The maximum zone-centre phonon frequency without LO shift, lattice parameter a and lattice parameter b of 8 crystals of space group P2 that contain oxygen were computed with PBE in VASP. The table collects the results.

```
crystal,"max. phonon at Γ, no LO shift (cm⁻¹)",a (Å),b (Å)
HfTi3O8,782.5,4.671,5.630
AlAgMo2O8,819.9,4.727,5.821
HfSn3O8,709.5,4.845,5.807
SiGe2SnO8,774.4,4.446,5.427
NaAlMo2O8,869.0,4.706,5.785
AlAuMo2O8,778.9,4.717,5.792
HfSiGe2O8,801.3,4.542,5.318
LiAlW2O8,896.9,4.588,5.655
```

The maximum zone-centre phonon frequency without LO shift ranges from 709.5 cm⁻¹ for HfSn3O8 to 896.9 cm⁻¹ for LiAlW2O8. The lattice parameter a shows no clear trend with the maximum zone-centre phonon frequency without LO shift.